# Net spin moment per atom and formation energy for a set of crystals that contain gadolinium

Shown below are 8 crystals that contain gadolinium with their net spin moment per atom and formation energy. All values were calculated with PBE+U using VASP.

```
crystal	structure	net moment per atom (μB)	formation energy (eV/atom)
Gd3Co2Sn7	P-1	0.000	-0.45
CsGdF4	Pnma	1.167	-3.92
Gd3Pd4Si4	Immm	1.982	-0.90
GdAg3Cl6	R-3	0.700	-1.55
Gd3Ga5Ni2Ge4	Immm	1.532	-0.49
GdPt3IrAs6	C2/c	0.640	-0.61
Gd2ScNbO7	Imma	1.273	-3.67
Gd5In3Cu2	Cmcm	3.783	-0.30
```

In this table, the formation energy and the net spin moment per atom show no clear relation to each other. Of the crystals in the table, Gd5In3Cu2 has the highest formation energy at -0.30 eV/atom, and CsGdF4 has the lowest, at -3.92 eV/atom.